# Longitudinal speed of sound, volume per atom and Debye temperature for a set of crystals of two elements

For 7 crystals of two elements, the table gives longitudinal speed of sound, volume per atom and Debye temperature as calculated with MACE-MPA-0 in MACE.

```
crystal     structure  longitudinal speed of sound (km/s)  volume per atom (Å³)  elastic Debye temperature (K)
Si5Sn            Imm2                                6.48                  22.8                          412.9
CoMo2            Fmmm                                5.67                  13.9                          342.6
Al2Pt    antifluorite                                4.59                  17.4                          279.3
YRh         CsCl type                                4.52                  20.3                          274.1
Li3Hg      Cu3Au type                                2.95                  17.7                          204.2
CdSe      zinc blende                                3.25                  30.3                          165.8
LuBi2            Cmce                                2.66                  29.7                          140.8
```

The longitudinal speed of sound mostly rises with the Debye temperature: a higher Debye temperature tends to mean a higher longitudinal speed of sound. Exceptions exist. For Li3Hg, the Debye temperature is 204.2 K and the longitudinal speed of sound 2.95 km/s, for CdSe they are 165.8 K and 3.25 km/s, so the Debye temperature of Li3Hg is higher while its longitudinal speed of sound is lower.